Computed minimum direct gaps of crystals of three elements

For 8 crystals of three elements we computed the minimum direct gaps at the HSE06@PBE level in GPAW. The results are given in the following table. We took structures that had already been relaxed with PBEsol. We list the mean atomic mass for reference. It is taken from the formula rather than computed.

```
crystal,mean atomic mass (u),minimum direct gap (eV)
KNbO3 (Amm2),36.00,4.631
InHO2 (Pmn2_1),36.96,3.635
Mg3CdS4 (P-6m2),39.20,2.974
Cd2Sb2O7 (Fd-3m),52.76,2.244
BaTeO3 (P2_1/m),62.59,3.694
MgZn5Se6 (Pmm2),68.75,2.513
In8AsP7 (Fmm2),75.64,1.182
BaMoSe4 (I4_1/a),91.53,1.289
```

For the minimum direct gap, the range runs from 1.182 eV for In8AsP7 up to 4.631 eV for KNbO3. There is a tendency for a larger minimum direct gap to come with a lower mean atomic mass, with some exceptions. For BaTeO3 against Mg3CdS4 it works the other way: the larger minimum direct gap belongs to BaTeO3 (3.694 eV against 2.974 eV), but the mean atomic mass of BaTeO3 is higher (62.59 u against 39.20 u).